**Computed values of change in volume per atom and distance to the site's neighbours for gold-doped crystals**

The following table gives the calculated change in volume per atom and distance to the site's neighbours of 13 gold-doped crystals. The calculations were carried out with PET-OMAD-S in UPET 0.3.1.

| crystal | crystal structure | defect | change in volume (%) | mean distance to neighbours (Å) |
|---|---|---|---|---|
| Ag5Pb2O6 | P-31m | Au-doped, cell of 26 atoms | 0.024 | 2.32 |
| PdSe | P4_2/m | Au-doped, cell of 32 atoms | 0.552 | 2.48 |
| NiSi | Pmmn | Au-doped, cell of 32 atoms | 3.036 | 2.58 |
| Ag2F | CdI2 type | Au-doped, cell of 27 atoms | 0.267 | 2.67 |
| V3Pd | Pm-3n | Au-doped, cell of 32 atoms | 0.459 | 2.68 |
| ZnCu2SiTe4 | I-42m | Au-doped, cell of 32 atoms | 0.275 | 2.69 |
| Cu2HgSiTe4 | I-42m | Au-doped, cell of 40 atoms | -0.846 | 2.72 |
| LiMgHgPd | F-43m | Au-doped, cell of 32 atoms | -0.642 | 2.75 |
| LiAg7 | Fm-3m | Au-doped, cell of 32 atoms | 0.048 | 2.85 |
| GeTe | R3m | Au-doped, −1.5% biaxial strain in the (0001) plane, cell of 32 atoms | -1.109 | 2.92 |
| Pb2TeSe | Pm | Au-doped, cell of 24 atoms | -2.624 | 2.93 |
| Sn4Pb2Te3Se3 | P2/m | Au-doped, cell of 24 atoms | -2.101 | 2.95 |
| Zr3Tl | Pm-3n | Au-doped, cell of 32 atoms | -0.857 | 3.05 |

The distance to the site's neighbours and the change in volume per atom are broadly related in the opposite sense, a larger distance to the site's neighbours usually going with a smaller change in volume per atom. An exception is provided by Au-doped V3Pd and Au-doped Ag5Pb2O6. The distance to the site's neighbours is larger for Au-doped V3Pd, at 2.68 Å compared with 2.32 Å, yet the change in volume per atom of Au-doped V3Pd is larger, at 0.459 % compared with 0.024 %. Averaged over the 3 crystals that contain lead, the change in volume per atom amounts to -1.567 %. For the rest of the table the corresponding mean is 0.118 %.